Calculations with LDA in VASP provide the ionisation energy, mean nearest-neighbour distance, electron affinity and minimum direct gap of the 17 films that contain aluminium compiled below.

| crystal | crystal structure | film | ionisation energy (eV) | mean nearest-neighbour distance (Å) | electron affinity (eV) | minimum direct gap (eV) |
|---|---|---|---|---|---|---|
| AlN(10-10) | wurtzite | 5.4 Å | 5.9 | 1.785 | 3.4 | 2.7 |
| Al5AsP4(11-20) | R3m | 7.8 Å | 5.8 | 2.333 | 4.6 | 1.4 |
| AlInO3(11-20) | R3c | 5.1 Å | 6.7 | 1.897 | 5.0 | 1.7 |
| AlGa4As3P2(11-20) | R3m | 3.9 Å | 5.6 | 2.327 | 4.0 | 1.8 |
| Al2O3(0001) | R-3c | 6.5 Å | 7.1 | 1.771 | 2.1 | 5.0 |
| AlGa2Sb3(11-20) | P3m1 | 4.3 Å | 5.1 | 2.590 | 4.0 | 1.3 |
| LuScAl2N4(110) | – | 8 Å, Lu at the surface | 2.7 | 2.042 | 2.0 | 0.7 |
| ScAlO3(11-20) | R-3 | 5.0 Å | 6.5 | 1.858 | 2.9 | 3.6 |
| AlInS3(10-10) | P6_3/mmc | 6.8 Å | 6.1 | 2.361 | 5.1 | 1.0 |
| ScAlN2(10-10) | R-3m | 3.5 Å | 4.6 | 1.935 | 3.0 | 1.8 |
| YAlO3(11-20) | P3m1 | 6.6 Å | 5.0 | 1.871 | 1.8 | 3.3 |
| Al2InAs3(100) | I-4m2 | 6.1 Å | 5.3 | 2.475 | 5.1 | 0.6 |
| Li3AlGa2O6(100) | C2/m | 4.3 Å | 5.2 | 1.825 | 3.0 | 2.2 |
| AlIn2As2P(010) | Cm | 4.1 Å | 5.5 | 2.403 | 3.9 | 1.7 |
| AlP(110) | zinc blende | 9.6 Å | 5.9 | 2.331 | 4.9 | 1.2 |
| Al3GaAsP3(11-20) | R3m | 5.8 Å | 5.7 | 2.340 | 5.4 | 0.3 |
| AlIn4As2P3(11-20) | R3m | 4.1 Å | 5.6 | 2.441 | 3.9 | 1.9 |

With 2.590 Å, AlGa2Sb3(11-20) shows the largest mean nearest-neighbour distance of the crystals listed, whereas Al2O3(0001) shows the smallest mean nearest-neighbour distance, 1.771 Å. Crystals with a larger mean nearest-neighbour distance tend to have a smaller minimum direct gap. The tendency does not hold for AlIn4As2P3(11-20) relative to LuScAl2N4(110): with 2.441 Å against 2.042 Å, AlIn4As2P3(11-20) has the larger mean nearest-neighbour distance, but its minimum direct gap of 1.9 eV is larger than that of LuScAl2N4(110), 0.7 eV. With almost equal mean nearest-neighbour distance, 1.785 Å for AlN(10-10) and 1.771 Å for Al2O3(0001), the two crystals still differ markedly in minimum direct gap, at 2.7 eV and 5.0 eV.